Below are the transverse speed of sound and minimum optical phonon frequency of 19 crystals that contain manganese. None of these values is measured: each was calculated with SevenNet-0, using SevenNet 0.13.0.

| crystal | structure | transverse speed of sound (km/s) | min. optical phonon at Γ (cm⁻¹) |
|---|---|---|---|
| MnSiO3 | R-3 | 3.9 | 140.4 |
| Ti2MnCdO6 | R3 | 3.0 | 111.5 |
| MnAl2Ir | P4/mmm | 2.6 | 110.8 |
| MnFe2CoNi4 | Pmmm | 2.5 | 105.6 |
| MnFe3Co2 | P-3m1 | 2.6 | 103.7 |
| Ti3NbMn4 | Fmmm | 2.9 | 95.0 |
| MnCoNi5Pt | Pmmm | 2.3 | 86.0 |
| MnCoAs4 | P2/m | 2.3 | 76.1 |
| Sr2MnO3 | Immm | 2.9 | 71.3 |
| MnCu3 | Cmmm | 1.9 | 67.5 |
| Nb2Mn3Mo | R-3m | 2.2 | 66.7 |
| MnCoNiPd | Pmm2 | 2.1 | 64.0 |
| La2Ti3MnO10 | I-4m2 | 3.3 | 48.6 |
| MnFe2Pt | P3m1 | 2.1 | 45.2 |
| MnCdSe2 | I4_1/amd | 2.2 | 44.5 |
| Mn2TeS | C2/m | 1.9 | 44.2 |
| MnFe2Ni2Pt3 | Pmm2 | 1.8 | 41.9 |
| MnPbSe2 | I4_1/amd | 1.9 | 36.8 |
| MnCo2Pd5 | Cmmm | 1.9 | −47.7 |

The transverse speed of sound and the minimum optical phonon frequency broadly move together. A crystal with a higher transverse speed of sound will usually have a higher minimum optical phonon frequency, though not always. The trend does not hold everywhere. Compare La2Ti3MnO10 and MnFe2CoNi4, with a transverse speed of sound of 3.3 km/s and 2.5 km/s respectively. Although La2Ti3MnO10 has the higher transverse speed of sound, its minimum optical phonon frequency of 48.6 cm⁻¹ is lower than the 105.6 cm⁻¹ found for MnFe2CoNi4. Another pair that breaks the pattern is MnCdSe2 and MnCu3. Although MnCdSe2 has the higher transverse speed of sound, at 2.2 km/s compared with 1.9 km/s, its minimum optical phonon frequency of 44.5 cm⁻¹ is lower than that of MnCu3, which is 67.5 cm⁻¹. MnSiO3 has the highest minimum optical phonon frequency in the table, at 140.4 cm⁻¹, whereas the lowest minimum optical phonon frequency belongs to MnCo2Pd5, at −47.7 cm⁻¹. In the table of phonon frequencies, a negative value is the usual way of writing an imaginary frequency. An imaginary frequency means that the structure is not stable in this form.